## Calculated mean nearest-neighbour distance and Poisson's ratio for crystals that contain tin

Using MACE 0.3.16 at the MACE-MPA-0+D3(BJ) level, we calculated the mean nearest-neighbour distance and Poisson's ratio of 11 crystals that contain tin. The values are listed below.

```
crystal	structure	mean nearest-neighbour distance (Å)	Poisson's ratio
CaCdSn2O6	R3	2.11	0.330
SiSn3C4	P-43m	2.02	0.330
ZnSnAsP	Cc	2.43	0.325
TiSi2SnO8	C2	1.68	0.321
SiGeSn2O8	Imm2	1.87	0.306
Li4Sn2SO5	Cm	1.99	0.302
Mg6SiGeSn	Imm2	2.74	0.271
Ba2ZrSnO6	P4/mmm	2.26	0.251
SnSeS	P3m1	2.63	0.249
SnS2	CdI2 type	2.57	0.245
SnSiO4	I-4	1.69	0.242
```

Although the Poisson's ratio of SnS2 (0.245) is almost equal to that of SnSiO4 (0.242), their mean nearest-neighbour distances differ clearly, at 2.57 Å and 1.69 Å. For this set of crystals, the mean nearest-neighbour distance neither rises nor falls consistently with the Poisson's ratio.